Minimum direct gap and elastic constant C11 of crystals that contain cadmium

The table below lists minimum direct gap and elastic constant C11 for 7 crystals that contain cadmium, all calculated with PBE in SIESTA.

| crystal | structure | minimum direct gap (eV) | C11 (GPa) |
|---|---|---|---|
| CdPtCl6 | R-3 | 1.30 | 53 |
| Cd4SeS3 | P-43m | 1.00 | 68 |
| Al2CdSe4 | spinel | 1.39 | 79 |
| NaCdP | P6_3mc | 0.21 | 91 |
| CdSn2S3 | P-3m1 | 0.30 | 100 |
| SrCdF4 | R-3m | 4.43 | 113 |
| MgZn2CdO4 | P3m1 | 0.61 | 168 |

The minimum direct gap ranges from 0.21 eV for NaCdP to 4.43 eV for SrCdF4. No clear relation between elastic constant C11 and minimum direct gap appears in this table.